In the table below, 8 crystals of space group P4/mmm that contain bromine are listed together with their mean nearest-neighbour distance and band gap, which were calculated with PBE+D3 using CP2K 2026.2. Some of the crystals considered here exist only on paper, and calculations of this kind give no indication of whether all of them can be made.

| crystal | mean nearest-neighbour distance (Å) | band gap (eV) |
|---|---|---|
| Cs2IBr | 3.914 | 3.479 |
| Rb2IBr | 3.744 | 3.089 |
| K2IBr | 3.612 | 3.021 |
| CsPbI2Br | 3.332 | 1.197 |
| RbPbI2Br | 3.316 | 1.141 |
| Cs2BaPbBr6 | 3.263 | 2.255 |
| CsPbBrCl2 | 3.117 | 1.673 |
| MgCuPBr | 2.605 | 0.000 |

Crystals with a larger mean nearest-neighbour distance mostly have a larger band gap as well. This does not hold for CsPbI2Br and Cs2BaPbBr6. The mean nearest-neighbour distance of CsPbI2Br is larger (3.332 Å against 3.263 Å), but its band gap is smaller (1.197 eV against 2.255 eV).

Another deviation is observed for RbPbI2Br relative to CsPbBrCl2. The mean nearest-neighbour distance of RbPbI2Br is larger (3.316 Å versus 3.117 Å), whereas the band gap of RbPbI2Br, at 1.141 eV, is smaller than that of CsPbBrCl2, at 1.673 eV. Along K2IBr 3.612 Å, Rb2IBr 3.744 Å, Cs2IBr 3.914 Å, where only one element moves down its group, each step is accompanied by a rise in the mean nearest-neighbour distance. Of the crystals listed, Cs2IBr has the largest mean nearest-neighbour distance, at 3.914 Å, and MgCuPBr the smallest, at 2.605 Å.